## Surface energy and mean nearest-neighbour distance of films with (010) faces that contain oxygen

For 10 films with (010) faces that contain oxygen, we calculated surface energy and mean nearest-neighbour distance with rigid-ion Morse in LAMMPS. The results are in the table.

```
crystal         crystal structure    film  surface energy (J/m²)  mean nearest-neighbour distance (Å)
SnSiO4(010)              P2_12_12   4.9 Å                   1.88                               1.6744
SiGeO4(010)                P2_1/c   8.7 Å                   1.89                               1.7094
TiSiO4(010)                  Cmmm   6.4 Å                   1.53                               1.7705
Zn2SiO4(010)                 Pbam  14.1 Å                   1.62                               1.8437
TiGeO4(010)                  Cmmm   9.8 Å                   1.77                               1.8679
MgZn3O4(010)                 Amm2   4.0 Å                   3.05                               1.9000
MgSc2GeO6(010)             P2_1/c  10.6 Å                   1.80                               1.9183
ZrTiO4(010)              P2_12_12   7.7 Å                   1.93                               1.9264
MgZnO2(010)                  C2/m   7.5 Å                   1.98                               2.0347
Mg2ZnO3(010)                 Immm   6.4 Å                   1.07                               2.0964
```

The largest mean nearest-neighbour distance is found for Mg2ZnO3(010) (2.0964 Å), the smallest mean nearest-neighbour distance for SnSiO4(010) (1.6744 Å). We see no clear link between the mean nearest-neighbour distance and the surface energy here.